This table covers 8 films with (110) faces. For each, the electron affinity, ionisation energy and minimum direct gap were computed with PBEsol. PySCF was used. Relaxation of the structures was done beforehand, with PBE.

\begin{tabular}{lrrrrr}
\hline
crystal & crystal structure & film & electron affinity (eV) & ionisation energy (eV) & minimum direct gap (eV) \\
\hline
BaTe(110) & rock salt & 17.5 Å & 2.2 & 3.40 & 1.21 \\
Al3SbAs2(110) & – & 12 Å, Sb at the surface & 4.2 & 4.71 & 1.00 \\
InSb(110) & zinc blende & 7.0 Å & 4.3 & 4.56 & 0.76 \\
CdS(110) & zinc blende & 10.5 Å & 4.5 & 6.01 & 1.48 \\
AlAs(110) & zinc blende & 10.1 Å & 4.7 & 5.39 & 1.22 \\
CdSe(110) & zinc blende & 13.2 Å & 4.7 & 5.75 & 1.04 \\
BP(110) & zinc blende & 8.0 Å & 5.3 & 5.77 & 1.11 \\
AlP(110) & zinc blende & 5.8 Å & 5.3 & 5.58 & 0.47 \\
\hline
\end{tabular}

Crystals with a higher ionisation energy mostly have a larger electron affinity as well. This is a tendency, not a strict rule. CdS(110) is an exception. Its ionisation energy is higher than that of AlP(110) (6.01 eV against 5.58 eV). Yet its electron affinity, 4.5 eV, is smaller than that of AlP(110), 5.3 eV. Of all entries, the ionisation energy of CdS(110) is highest (6.01 eV). That of BaTe(110) is lowest (3.40 eV).